So far, 7 crystals that contain magnesium have been calculated with LDA+U in VASP 6.6.1, and their band gap and effective hole mass are listed in the table. The crystal structures used here had been relaxed beforehand with r2SCAN. Mean atomic masses were taken from the formulas, not from the calculations.

| crystal | structure | band gap (eV) | mean atomic mass (u) | hole mass (mₑ) |
|---|---|---|---|---|
| SrMgO2 | Cmcm | 3.5 | 36.0 | 1.16 |
| MgZnO2 | R-3m | 2.8 | 30.4 | 1.20 |
| Mg2TiGeO6 | C2/m | 2.5 | 26.5 | 1.00 |
| Mg3ZnTe2Se2 | C2 | 1.9 | 68.9 | 0.44 |
| MgZnTeSe | Cc | 1.7 | 74.1 | 0.36 |
| MgZn3Te2Se2 | C2 | 1.5 | 79.2 | 0.30 |
| MgZn2CdO4 | R3m | 0.7 | 41.4 | 0.76 |

In general, the effective hole mass is smaller where the mean atomic mass is higher, with some exceptions. Against this trend, SrMgO2 has a higher mean atomic mass than Mg2TiGeO6 (36.0 u and 26.5 u), but its effective hole mass of 1.16 mₑ is larger than the 1.00 mₑ of Mg2TiGeO6.

The largest effective hole mass in the table belongs to MgZnO2, at 1.20 mₑ, and the smallest to MgZn3Te2Se2, at 0.30 mₑ. For the rest of the table the mean effective hole mass is 1.03 mₑ, whereas the 3 crystals that contain selenium average 0.37 mₑ.

These calculations leave open whether all the crystals can be made, and some are known only on paper.